Using CP2K 2026.2 with PBEsol, we computed band gap and effective electron mass for 14 crystals that contain aluminium. The values follow. All crystal structures had been relaxed with PBE before these calculations. Mean atomic masses come directly from the formulas, not from the calculations.

| crystal | band gap (eV) | electron mass (mₑ) | mean atomic mass (u) |
|---|---|---|---|
| YTaNbAlO8 (P2) | 3.4 | 3.72 | 43.1 |
| TaNbAl2O8 (P2) | 3.3 | 2.41 | 38.0 |
| Sc3AlO6 (R3) | 4.3 | 2.34 | 25.8 |
| AlNO4 (P3_121) | 5.1 | 0.55 | 17.5 |
| Al2AsP (C2) | 1.4 | 0.33 | 40.0 |
| TaAl3O7 (Cmmm) | 1.3 | 0.32 | 34.0 |
| Al5GaIn2O12 (P1) | 2.6 | 0.30 | 31.3 |
| ScAl4Ga3N8 (R-3m) | 1.7 | 0.30 | 29.6 |
| YSc3Al2N6 (C2) | 0.4 | 0.30 | 30.1 |
| Al3InSb2P2 (Cm) | 0.7 | 0.25 | 62.7 |
| AlGaCdS4 (P2) | 2.2 | 0.23 | 48.2 |
| YSc2AlN4 (I-4m2) | 0.3 | 0.21 | 32.7 |
| AlGa5In2O12 (P1) | 1.6 | 0.21 | 39.9 |
| AlIn4P5 (R3m) | 0.7 | 0.06 | 64.1 |

A larger effective electron mass mostly goes with a larger band gap. One case against the tendency is YSc3Al2N6 versus AlGa5In2O12: effective electron mass 0.30 mₑ against 0.21 mₑ, but band gap 0.4 eV against 1.6 eV, so the band gap of YSc3Al2N6 is smaller. Values of effective electron mass run from 0.06 mₑ (AlIn4P5) up to 3.72 mₑ (YTaNbAlO8). Band gaps calculated with PBEsol are usually smaller than measured ones.